The table below lists the volumes per atom of 8 crystals of three elements, calculated with PBEsol in Quantum ESPRESSO. The calculations do not produce the mean atomic mass, which is determined by the formula of each crystal.

\begin{tabular}{lrr}
\hline
crystal & volume per atom (Å³) & mean atomic mass (u) \\
\hline
Au3BrCl2 (I4/mmm) & 21.3 & 123.62 \\
ZnPb2N2 (I4/mmm) & 17.8 & 101.56 \\
Ga3P2N (I-4m2) & 16.9 & 47.52 \\
Pt7Si2Ge2 (P3m1) & 16.0 & 142.45 \\
RbMgH3 (cubic perovskite) & 13.5 & 22.56 \\
Zr2Al3C4 (P6\_3/mmc) & 11.8 & 34.60 \\
TaAlO4 (I-4m2) & 11.5 & 45.32 \\
Li3AgF4 (Pm-3m) & 11.4 & 25.59 \\
\hline
\end{tabular}

As a rule, though not in every case, the volume per atom is larger where the mean atomic mass is higher. Pt7Si2Ge2 and ZnPb2N2 go against this tendency. Pt7Si2Ge2 has the higher mean atomic mass (142.45 u against 101.56 u), yet its volume per atom is smaller (16.0 Å³ against 17.8 Å³). The volume per atom ranges from 11.4 Å³ for Li3AgF4 to 21.3 Å³ for Au3BrCl2.